**Table of mean nearest-neighbour distance and surface energy: films that contain beryllium**

This table holds the mean nearest-neighbour distance and surface energy of 10 films that contain beryllium, calculated with SevenNet-l3i5 in SevenNet.

```
crystal	crystal structure	film	mean nearest-neighbour distance (Å)	surface energy (J/m²)
MgBe3O4(11-20)	P3m1	5.7 Å	1.6214	0.588
LiBeCuIr(110)	F-43m	9.8 Å	2.3637	1.305
BeS(10-10)	wurtzite	14.8 Å	2.0761	0.543
BeAu(001)	P2_13	11.6 Å	2.3206	0.823
MgBeSe2(11-20)	P3m1	9.7 Å	2.2981	0.255
BeNi(110)	CsCl type	5.5 Å	2.2451	2.218
BeGeAs2(11-20)	R3m	3.8 Å	2.2626	0.553
MgBeO2(11-20)	P3m1	10.5 Å	1.6840	0.422
BeTe(110)	zinc blende	11.9 Å	2.4066	0.363
BeO(110)	P4_2/mnm	14.7 Å	1.6022	1.223
```

BeTe(110) has the largest mean nearest-neighbour distance in the table, 2.4066 Å, and BeO(110) has the smallest mean nearest-neighbour distance, 1.6022 Å. Set side by side, the mean nearest-neighbour distances and surface energies of these crystals show no clear pattern. The mean nearest-neighbour distance is almost equal for BeNi(110) and BeGeAs2(11-20), 2.2451 Å against 2.2626 Å, yet the surface energy differs clearly, 2.218 J/m² against 0.553 J/m².